**Table: ionisation energy and minimum direct gap of films with (11-20) faces**

Below are the ionisation energy and minimum direct gap of 8 films with (11-20) faces. None of these values is measured: each was calculated with LDA, using SIESTA 5.4.2. The crystal structures had been relaxed with r2SCAN before these calculations were carried out.

| crystal | crystal structure | film | ionisation energy (eV) | minimum direct gap (eV) |
|---|---|---|---|---|
| Si(11-20) | R-3 | 16.4 Å, H-capped | 4.45 | 0.278 |
| Al3GaInP5(11-20) | R3m | 5.9 Å | 5.51 | 0.505 |
| YH2Cl(11-20) | P6/mmm | 15.2 Å | 4.59 | 0.564 |
| Ga2In3As3P2(11-20) | R3m | 8.2 Å | 5.17 | 1.196 |
| Al2PN(11-20) | P3m1 | 6.9 Å | 5.29 | 1.492 |
| CdHgSeS(11-20) | P3m1 | 6.4 Å | 6.06 | 1.692 |
| MgHgTe2(11-20) | R3m | 4.6 Å | 5.70 | 2.157 |
| MgZn2Cd2Te5(11-20) | R3m | 4.5 Å | 5.67 | 2.462 |

As the ionisation energy becomes higher, the minimum direct gap mostly becomes larger too, with some exceptions. Compare Al3GaInP5(11-20) with Ga2In3As3P2(11-20): Al3GaInP5(11-20) has the higher ionisation energy (5.51 eV against 5.17 eV) but the smaller minimum direct gap (0.505 eV against 1.196 eV).